Below are 11 antimony-doped crystals with their distance to the site's neighbours, maximum gap near the Fermi level and change in volume per atom, all calculated with PBEsol using GPAW.

| crystal | crystal structure | defect | mean distance to neighbours (Å) | max. gap near the Fermi level (eV) | change in volume (%) |
|---|---|---|---|---|---|
| Si4Ge5Sn | Cm | Sb-doped, cell of 30 atoms | 2.6487 | 0.279 | 2.365 |
| Li3Bi | P6_3/mmc | Sb-doped, cell of 24 atoms | 2.9099 | 0.366 | −1.157 |
| Si | diamond | Sb-doped, cell of 32 atoms | 2.5662 | 0.375 | 1.352 |
| Si4SnC5 | P3m1 | Sb-doped, cell of 40 atoms | 2.0891 | 0.406 | 1.980 |
| BaGa4Se7 | Pc | Sb-doped, cell of 24 atoms | 2.6151 | 0.702 | 1.755 |
| GaAlAs2 | R3m | Sb-doped, cell of 28 atoms | 2.6047 | 0.840 | 1.615 |
| ZnTe | zinc blende | Sb-doped, cell of 32 atoms | 2.5587 | 1.192 | −0.315 |
| Al5AsP4 | I-4m2 | Sb-doped, cell of 30 atoms | 2.5912 | 1.274 | 2.342 |
| NaSn2BiO6 | R3 | Sb-doped, cell of 30 atoms | 2.0653 | 1.437 | 1.618 |
| Si3N4 | P31c | Sb-doped, cell of 28 atoms | 2.0237 | 1.623 | 4.538 |
| BeTe | zinc blende | Sb-doped, cell of 32 atoms | 2.4015 | 1.629 | −0.371 |

Crystals with a larger distance to the site's neighbours mostly have a smaller maximum gap near the Fermi level. Sb-doped Al5AsP4 and Sb-doped Si4SnC5 go against it. Although the distance to the site's neighbours of Sb-doped Al5AsP4 (2.5912 Å) is larger than that of Sb-doped Si4SnC5 (2.0891 Å), its maximum gap near the Fermi level (1.274 eV) is larger than the 0.406 eV of Sb-doped Si4SnC5. Sb-doped Si and Sb-doped Al5AsP4 have nearly the same distance to the site's neighbours (2.5662 Å and 2.5912 Å), but their maximum gap near the Fermi level differs clearly: 0.375 eV against 1.274 eV. The maximum gap near the Fermi level ranges from 0.279 eV for Sb-doped Si4Ge5Sn to 1.629 eV for Sb-doped BeTe.